## Calculated substitution energy and maximum atomic spin moment of point defects in crystals that contain cobalt

The table below lists the substitution energy and maximum atomic spin moment of 10 point defects in crystals that contain cobalt, all calculated with PBEsol in VASP.

| crystal | crystal structure | defect | substitution energy (eV) | max. spin moment of an atom (μB) |
|---|---|---|---|---|
| V2CoO6 | C2/m | Mo-doped, cell of 27 atoms | 1.307 | 2.259 |
| Al4Co2NiIr | P4/mmm | Fe-doped, cell of 32 atoms | 0.462 | 0.609 |
| TaCo3 | Cu3Au type | Mn-doped, cell of 32 atoms | 0.452 | 1.497 |
| Fe7Co | Im-3m | Mn-doped, cell of 32 atoms | 0.364 | 2.308 |
| Mn2Co21B6 | Fm-3m | Pd-doped, cell of 29 atoms | 0.341 | 2.515 |
| VCoSb | half-Heusler | Ta-doped, cell of 24 atoms | -0.135 | 1.469 |
| AlCo | WC type | Ru-doped, cell of 36 atoms | -0.138 | 0.745 |
| CoAg | R-3m | Cd-doped, cell of 32 atoms | -0.161 | 1.741 |
| CoS2 | Pa-3 | P-doped, cell of 24 atoms | -0.468 | 0.713 |
| Co5O8 | F-43m | Zn-doped, cell of 26 atoms | -1.222 | 2.527 |

In this set, Mo-doped V2CoO6 stands at the top in substitution energy, with 1.307 eV, and Zn-doped Co5O8 at the bottom, with -1.222 eV. In this table, the substitution energy and the maximum atomic spin moment show no clear relation to each other.